### Distance to the site's neighbours, density of states near the Fermi level and change in volume per atom of point defects in crystals that contain carbon

Each row of the table is one of 9 point defects in crystals that contain carbon, and the columns give the distance to the site's neighbours, density of states near the Fermi level and change in volume per atom. These numbers were not measured but calculated, with LDA in VASP.

```
crystal     crystal structure                      defect  mean distance to neighbours (Å)  DOS within 0.4 eV of the Fermi level (states/eV per atom)  change in volume (%)
TaNbMo2C2                P3m1                       25% N                           2.0836                                                        0.5                  -0.2
HfC                 rock salt                    12.5% Nb                           2.2524                                                        0.2                  -1.4
VC                  rock salt   P-doped, cell of 32 atoms                           2.2483                                                        0.5                   3.4
TaSiC2                   P3m1  Ga-doped, cell of 36 atoms                           2.0448                                                        0.3                   1.0
TaNbC2                  P-6m2  Cl-doped, cell of 32 atoms                           2.5106                                                        0.4                   3.4
Ti3Mo3C2N4               P3m1                     8.33% O                           2.1405                                                        0.4                   0.0
HfTaC2                   R-3m                     12.5% N                           2.2569                                                        0.3                  -0.7
Al3InC3                 P-6m2                     16.7% N                           2.0225                                                        0.2                  -2.7
HfMoCO                   P3m1                    11.1% Nb                           2.2795                                                        0.4                  -0.4
```

Among these crystals, the distance to the site's neighbours is largest for Cl-doped TaNbC2, where it reaches 2.5106 Å. It is smallest for Al3InC3 with 16.7% N, at 2.0225 Å. Sorting the crystals by distance to the site's neighbours does not bring any order into the change in volume per atom. In this table, the two properties are not clearly related. For HfC with 12.5% Nb the distance to the site's neighbours is 2.2524 Å, and for P-doped VC it is 2.2483 Å, which is very close. The change in volume per atom of the two is not close at all: -1.4 % compared with 3.4 %.